### Calculated maximum atomic spin moment and volume per atom of crystals that contain manganese

Calculations with PBE in GPAW supplied the maximum atomic spin moment and volume per atom of the 9 crystals that contain manganese shown in the table.

```
crystal    structure  max. spin moment of an atom (μB)  volume per atom (Å³)
MnMoSi2         P2_1                             1.652                  13.3
MnFe2      CdI2 type                             2.099                  11.3
MnGaCo2      Heusler                             2.634                  11.8
La2MnAlO6     P4/mmm                             3.174                  11.6
MnPd          P4/mmm                             3.689                  14.8
MnGa2S4          I-4                             4.118                  22.5
MnHgTe2        P-4m2                             4.143                  33.9
MnCdTe2          R3m                             4.199                  33.8
Mn3ZnSe3S         Pm                             4.266                  24.4
```

Among the crystals listed, MnHgTe2 has the largest volume per atom, at 33.9 Å³, and MnFe2 the smallest volume per atom, at 11.3 Å³. Crystals with a larger volume per atom generally have a larger maximum atomic spin moment as well. Take MnMoSi2 and La2MnAlO6. The volume per atom of MnMoSi2 is larger, 13.3 Å³ against 11.6 Å³, but its maximum atomic spin moment, 1.652 μB, is smaller than that of La2MnAlO6, 3.174 μB.